Crystals of the Cu3Au type that contain silver compared by product of resistivity and mean free path and volume per atom

We calculated the product of resistivity and mean free path and volume per atom of 6 crystals of the Cu3Au type that contain silver with PBEsol, using GPAW, and collect the values below.

| crystal | resistivity × mean free path (×10⁻¹⁶ Ω m²) | volume per atom (Å³) |
|---|---|---|
| Li3Ag | 11.039 | 16.4 |
| LiAg3 | 9.480 | 16.0 |
| Ag3Rh | 9.034 | 15.9 |
| AgW3 | 8.139 | 15.6 |
| AgPt3 | 6.726 | 15.3 |
| AgRh3 | 4.794 | 14.3 |

At the top of the volume per atom range stands Li3Ag with 16.4 Å³. At the bottom stands AgRh3 with 14.3 Å³. In this table the volume per atom rises in step with the product of resistivity and mean free path: the two orders agree in every position.